Results for elemental crystals: density and volume per atom

For 20 elemental crystals, I calculated the density and volume per atom with r2SCAN+D4, using VASP. The values are collected below.

| crystal | structure | density (g/cm³) | volume per atom (Å³) |
|---|---|---|---|
| B | Pmmn | 2.07 | 8.66 |
| C | C2/m | 2.28 | 8.74 |
| Ni | fcc | 9.35 | 10.42 |
| Ni | hcp | 9.32 | 10.46 |
| Si | hcp | 3.47 | 13.44 |
| Re | hcp | 21.14 | 14.63 |
| Si | I4_1/amd | 3.10 | 15.04 |
| Al | hcp | 2.82 | 15.87 |
| Ni | diamond | 6.08 | 16.03 |
| W | fcc | 18.90 | 16.15 |
| Ti | P6/mmm | 4.67 | 17.01 |
| Ti | fcc | 4.59 | 17.33 |
| Au | hcp | 18.80 | 17.40 |
| Cd | fcc | 8.70 | 21.46 |
| Mg | hcp | 1.81 | 22.31 |
| Pb | bcc | 11.36 | 30.28 |
| Bi | bcc | 11.30 | 30.72 |
| Sn | diamond | 5.63 | 35.03 |
| I | bcc | 5.97 | 35.32 |
| K | fcc | 0.86 | 75.88 |

K shows the lowest density (0.86 g/cm³), and Re the highest (21.14 g/cm³). In this set of crystals, the density and the volume per atom do not appear to be related in any clear way. Dividing the mean atomic mass (in u) by the volume per atom (in Å³) and multiplying by 1.6605 gives the density in g/cm³.